**Table of band gaps for crystals that contain sulfur**

Below are 10 crystals that contain sulfur. Their band gaps were computed at the DD-r2SCANH level with the unnamed code. The geometries used here come from an earlier relaxation with rVV10. The mean atomic masses require no calculation. They are taken from the formulas.

```
crystal         band gap (eV)  mean atomic mass (u)
Ag2C2SN2O (Pm)            4.2                  39.5
ZnS (P6_222)              2.9                  48.7
Au2C2SN2O (Pm)            3.4                  61.8
HgS (P3_221)              2.2                 116.3
AgCSN (P2_1/m)            4.1                  41.5
ZnHg2S3 (P1)              2.0                  93.8
Zn2HgS3 (P1)              1.9                  71.3
Zn5HgS6 (P1)              2.3                  60.0
Na2C2SN2O (Pm)            7.0                  18.3
Cu2C2SN2O (Pm)            4.0                  28.4
```

For Na2C2SN2O the band gap is 7.0 eV, the largest value in the table. For Zn2HgS3 it is 1.9 eV, the smallest value. A tendency appears when we sort by the band gap. As the band gap becomes larger, the mean atomic mass mostly becomes lower. An exception to the trend: HgS has a larger band gap than Zn2HgS3 (2.2 eV against 1.9 eV), but a higher mean atomic mass (116.3 u against 71.3 u). Split the table into two groups. The 5 crystals that contain carbon have a mean band gap of 4.5 eV. The others have a mean of 2.3 eV.